Calculated values of electron affinity, surface energy and mean nearest-neighbour distance are given for 14 films that contain magnesium. The calculations used PBEsol in VASP 6.6.1.

\begin{tabular}{lrrrrr}
\hline
crystal & crystal structure & film & electron affinity (eV) & surface energy (J/m²) & mean nearest-neighbour distance (Å) \\
\hline
MgZn2O3(100) & C2 & 4.8 Å & 3.62 & 1.253 & 1.89 \\
MgZnO2(11-20) & P3m1 & 4.9 Å & 3.48 & 1.278 & 1.91 \\
Mg2Ge(111) & antifluorite & 3.7 Å & 2.90 & 0.697 & 2.71 \\
MgCdS2(11-20) & P3m1 & 6.1 Å & 3.64 & 0.519 & 2.42 \\
Mg2Zn3Te5(100) & Imm2 & 6.6 Å & 3.66 & 0.357 & 2.63 \\
Mg4ZnO5(001) & Immm & 7.5 Å & 3.05 & 2.356 & 2.03 \\
MgHg4S5(100) & I-4m2 & 6.2 Å & 4.60 & 0.343 & 2.47 \\
Mg2Sn3O8(100) & C2/m & 14.8 Å & 3.97 & 0.547 & 2.02 \\
MgCdSeS(11-20) & P3m1 & 6.2 Å & 3.69 & 0.447 & 2.46 \\
MgZn2CdS4(010) & Cm & 7.8 Å & 3.73 & 0.450 & 2.32 \\
MgZnS2(11-20) & R3m & 7.8 Å & 3.41 & 0.544 & 2.30 \\
MgHgTeSe(11-20) & P3m1 & 8.9 Å & 4.43 & 0.223 & 2.61 \\
Mg2HgTe2Se(100) & Imm2 & 9.0 Å & 4.01 & 0.287 & 2.67 \\
MgSnO2(010) & P2\_1/m & 3.6 Å & 3.02 & 0.776 & 2.00 \\
\hline
\end{tabular}

The largest mean nearest-neighbour distance belongs to Mg2Ge(111) and the smallest mean nearest-neighbour distance to MgZn2O3(100). The surface energy and the mean nearest-neighbour distance broadly run in opposite directions: crystals with a higher surface energy generally have a smaller mean nearest-neighbour distance. Mg2Ge(111) and MgCdSeS(11-20) run against this: Mg2Ge(111) has the higher surface energy (0.697 J/m² against 0.447 J/m²), yet its mean nearest-neighbour distance is larger, 2.71 Å against 2.46 Å.